**Results for crystals that contain calcium: mean nearest-neighbour distance, effective hole mass, effective electron mass and minimum direct gap**

Below are mean nearest-neighbour distance, effective hole mass, effective electron mass and minimum direct gap for 8 crystals that contain calcium. All numbers come from our own HSE06 calculations in the unnamed code.

```
crystal,structure,mean nearest-neighbour distance (Å),hole mass (mₑ),electron mass (mₑ),minimum direct gap (eV)
Ca2AuBrO2,R-3m,2.28,0.839,0.53,4.07
Ca3MgC4N8,R-3m,1.51,0.897,0.59,5.25
Ba2Na4SrCaBi4,C2/m,3.23,0.105,0.06,0.51
CaPbO3,R-3,2.17,2.794,0.38,3.18
CaCu2Se2,P-3m1,2.59,0.331,0.15,1.83
Ca2GaAgTe4,I-42m,2.78,2.239,0.22,2.20
CaCu2S2,P-3m1,2.48,0.461,0.22,2.38
Sr3CaO4,Pm-3m,2.54,0.880,0.52,4.86
```

The table shows the minimum direct gap mostly following the effective electron mass: larger effective electron mass, larger minimum direct gap. Ca2AuBrO2 and Sr3CaO4 do not fit the tendency. With the larger effective electron mass (0.53 mₑ against 0.52 mₑ), Ca2AuBrO2 still has the smaller minimum direct gap (4.07 eV against 4.86 eV).